Surface energy and mean nearest-neighbour distance for a set of films that contain oxygen

The table below lists the surface energy and mean nearest-neighbour distance of 15 films that contain oxygen, as calculated with MACE-MPA-0+D3(BJ) in MACE.

| crystal | crystal structure | film | surface energy (J/m²) | mean nearest-neighbour distance (Å) |
|---|---|---|---|---|
| MgZn3O4(010) | Cm | 8.1 Å | 1.362 | 1.943 |
| ZnO(10-10) | wurtzite | 5.7 Å | 1.121 | 1.904 |
| Na2Be2O3(001) | P2_1/c | 12.3 Å | 1.064 | 1.788 |
| YTaO4(001) | P2_1 | 10.6 Å | 2.149 | 2.034 |
| Sr2ZrSnO6(100) | I4/m | 5.8 Å | 1.269 | 2.099 |
| Sr4Bi2O(100) | I4/mmm | 10.1 Å | 0.797 | 2.842 |
| Na4IrO4(001) | I4/m | 7.0 Å | 0.784 | 2.082 |
| CdO(10-10) | wurtzite | 6.3 Å | 0.888 | 2.144 |
| RhAgO2(10-10) | P6_3/mmc | 7.9 Å | 1.199 | 2.037 |
| Ta2O5(010) | Cmmm | 13.0 Å | 0.924 | 1.939 |
| MgGeO3(100) | C2/m | 18.5 Å | 0.587 | 1.820 |
| TiO2(001) | P2_1/c | 7.5 Å | 0.939 | 1.846 |
| TaInO4(010) | P2/c | 11.6 Å | 1.074 | 1.962 |
| GeO2(001) | rutile | 5.8 Å | 1.328 | 1.812 |
| Li2NbBiO6(11-20) | R-3 | 10.4 Å | 0.977 | 1.966 |

The highest surface energy in the table belongs to YTaO4(001) (2.149 J/m²), the lowest to MgGeO3(100) (0.587 J/m²). For these crystals, knowing the mean nearest-neighbour distance tells us little about the surface energy. For the 3 crystals that contain tantalum, the mean surface energy amounts to 1.382 J/m², compared with 1.026 J/m² for the remainder of the table.